Values of lattice parameters a calculated for crystals with the wurtzite structure

The table lists the lattice parameters a of 8 crystals with the wurtzite structure, calculated with CHGNet 0.3.0+D3(BJ) in the chgnet package. The column of mean atomic mass is fixed by the composition and does not depend on the calculations.

```
crystal,a (Å),mean atomic mass (u)
CuBr,3.94,71.7
CuI,4.17,95.2
AlSb,4.28,74.4
InP,4.13,72.9
CuCl,3.75,49.5
AlN,3.11,20.5
HgS,4.17,116.3
ZnS,3.80,48.7
```

AlSb has the largest lattice parameter a in the table, at 4.28 Å, and AlN the smallest, at 3.11 Å. Crystals with a higher mean atomic mass tend to have a larger lattice parameter a as well. The trend does not hold for HgS relative to AlSb. The mean atomic mass is higher for HgS (116.3 u) than for AlSb (74.4 u), while the lattice parameter a is smaller for HgS (4.17 Å) than for AlSb (4.28 Å). In the series CuCl 3.75 Å, CuBr 3.94 Å, CuI 4.17 Å, where a single element descends one group of the periodic table, the lattice parameter a grows at each step.